For 7 crystals of three elements, we calculated the density of states near the Fermi level and degree of spin polarisation near the Fermi level. The calculations used r2SCAN and were carried out in the unnamed code. The crystal structures were relaxed beforehand with PBEsol. The mean atomic mass is not a computed result. It follows directly from each formula.

| crystal | structure | DOS within 0.2 eV of the Fermi level (states/eV per atom) | mean atomic mass (u) | degree of spin polarisation (%) |
|---|---|---|---|---|
| FeNi3B4 | Amm2 | 0.33 | 34.40 | 17.4 |
| TaCrN2 | Cm | 0.49 | 65.24 | 12.6 |
| NbMnGa2 | Pmn2_1 | 0.53 | 71.82 | 9.5 |
| CoIrW | Imma | 0.94 | 145.00 | 27.5 |
| FeNi6Pt | P4/mmm | 0.97 | 75.39 | 67.0 |
| Co2Ni2Ag | R-3m | 1.00 | 68.62 | 73.5 |
| Ni6PtRu | Pmm2 | 1.18 | 81.04 | 64.8 |

Crystals with a higher density of states near the Fermi level tend to have a higher degree of spin polarisation near the Fermi level as well. NbMnGa2 and FeNi3B4 break the pattern. The density of states near the Fermi level of NbMnGa2, 0.53 states/eV per atom, is higher than the 0.33 states/eV per atom of FeNi3B4. Even so, its degree of spin polarisation near the Fermi level is lower: 9.5 % against 17.4 %. Co2Ni2Ag has the highest degree of spin polarisation near the Fermi level in the table. The lowest belongs to NbMnGa2. On average, the degree of spin polarisation near the Fermi level is 55.7 % for the 4 crystals that contain nickel. For the rest, it is 16.5 %.